A look at effective electron mass and band gap in crystals that contain tantalum

None of the values below were measured. The effective electron mass and band gap of these 12 crystals that contain tantalum were calculated with revPBE in SIESTA. The atoms sit where a prior relaxation with PBEsol placed them. No calculation was needed for the mean atomic mass, which the formula determines.

| crystal | structure | electron mass (mₑ) | band gap (eV) | mean atomic mass (u) |
|---|---|---|---|---|
| K2TaNbO6 | R3m | 0.48 | 2.0 | 44.8 |
| TaSbO4 | Cmmm | 0.42 | 0.9 | 61.1 |
| MgTa2O6 | P4_2/mnm | 1.68 | 2.9 | 53.6 |
| SrLi2Ta2O7 | I4/mmm | 0.42 | 2.2 | 47.9 |
| SrLi2TaNbO7 | I4mm | 0.43 | 1.6 | 40.6 |
| TaNbH2O6 | R3 | 0.60 | 2.3 | 37.2 |
| Li2TaNbO6 | R-3 | 0.61 | 2.8 | 38.4 |
| YTaO4 | P2_1 | 1.38 | 3.2 | 55.6 |
| SrLi2TaNbO7 | P4/mmm | 0.41 | 1.6 | 40.6 |
| Ba2TaAlO6 | P4/mmm | 0.41 | 0.9 | 57.9 |
| Ta2O5 | Pmmn | 0.41 | 2.1 | 63.1 |
| Na2TaNbO6 | R3 | 0.62 | 2.6 | 41.6 |

Where the band gap is larger, the effective electron mass is mostly larger too. The tendency has exceptions, among them Ta2O5 and TaSbO4. Although the band gap of Ta2O5 is larger, at 2.1 eV against 0.9 eV, its effective electron mass is smaller: 0.41 mₑ against 0.42 mₑ. SrLi2Ta2O7 and K2TaNbO6 break the pattern too: SrLi2Ta2O7 has the larger band gap of the two (2.2 eV against 2.0 eV), yet its effective electron mass of 0.42 mₑ is smaller than the 0.48 mₑ of K2TaNbO6.